**Young's modulus, band gap, bulk modulus and Poisson's ratio, computed for crystals that contain carbon**

Listed here are 15 crystals that contain carbon with their Young's modulus, band gap, bulk modulus and Poisson's ratio. The values come from calculations with rVV10, run in the unnamed plane-wave code.

| crystal | structure | Young's modulus (GPa) | band gap (eV) | bulk modulus (GPa) | Poisson's ratio |
|---|---|---|---|---|---|
| CO2 | P4_2/mnm | 12 | 6.2 | 9.92 | 0.300 |
| Ti2Te2C | I4/mmm | 67 | 0.0 | 46.48 | 0.260 |
| Ti2Se2C | I4/mmm | 80 | 0.0 | 52.34 | 0.246 |
| Ag2C2SN2O | Pm | 10 | 1.9 | 17.43 | 0.402 |
| CuH12C4N20Cl2 | P4nc | 26 | 0.7 | 22.82 | 0.312 |
| ThC | rock salt | 184 | 0.0 | 133.07 | 0.269 |
| C5Br4 | P2_1/c | 13 | 1.7 | 14.21 | 0.353 |
| Cu2C2SN2O | Pm | 14 | 1.9 | 15.60 | 0.349 |
| PH13C16O2 | P-1 | 15 | 1.1 | 14.99 | 0.333 |
| C4S3Br4 | P-1 | 16 | 1.0 | 15.05 | 0.320 |
| Se2C | Cmce | 9 | 1.7 | 9.96 | 0.343 |
| ZnCdC2N4 | R-3m | 60 | 2.1 | 99.61 | 0.399 |
| H2C9S2I2N2 | P-1 | 19 | 1.4 | 17.46 | 0.315 |
| CuC2N3 | Cmcm | 14 | 2.1 | 19.41 | 0.378 |
| HgH4C3Br2N | P-1 | 13 | 2.2 | 13.70 | 0.341 |

A higher Young's modulus goes, on the whole, with a smaller band gap. Against the trend, ZnCdC2N4 combines a higher Young's modulus than C5Br4 (60 GPa versus 13 GPa) with a larger band gap (2.1 eV versus 1.7 eV). Another exception is formed by CuC2N3 and Se2C, since CuC2N3 combines the higher Young's modulus (14 GPa, versus 9 GPa for Se2C) with a band gap that is larger (2.1 eV, versus 1.7 eV). The 4 crystals that contain oxygen have a mean band gap of 2.8 eV. The others average 1.2 eV.